## Computed shear modulus, elastic constant C12 and Debye temperature for crystals of space group P-6m2

Calculations with PET-OMat-S in UPET yield the shear modulus, elastic constant C12 and Debye temperature of the 11 crystals of space group P-6m2 in the table.

```
crystal      shear modulus (GPa)  C12 (GPa)  elastic Debye temperature (K)
HfV5N6                     155.2     174.09                         706.19
Co5Ni2SiGe3                 57.6     172.49                         386.05
Zr2Nb3N5                   167.6     145.77                         684.66
CoNi2Pd                     72.2     145.12                         396.86
Co3SiGe                     56.4     139.08                         399.24
Ta6AlSiC4                  137.5     135.70                         464.81
ZrCo6Si2Ge4                101.2      96.38                         506.71
Ti4AlSiC2                  113.1      79.73                         719.18
Cs2HfPCl                     6.5      38.18                         121.97
LiLaAg                       9.8      35.06                         151.89
RbTl6Au4                     6.3      33.49                          82.99
```

As a tendency, crystals whose elastic constant C12 is higher also have a higher shear modulus. The tendency does not hold for Co5Ni2SiGe3 and Ta6AlSiC4: the elastic constant C12 of Co5Ni2SiGe3 is higher (172.49 GPa against 135.70 GPa), but its shear modulus, 57.6 GPa, is lower than that of Ta6AlSiC4, 137.5 GPa. Of the crystals listed, HfV5N6 has the highest elastic constant C12, at 174.09 GPa, and RbTl6Au4 the lowest elastic constant C12, at 33.49 GPa.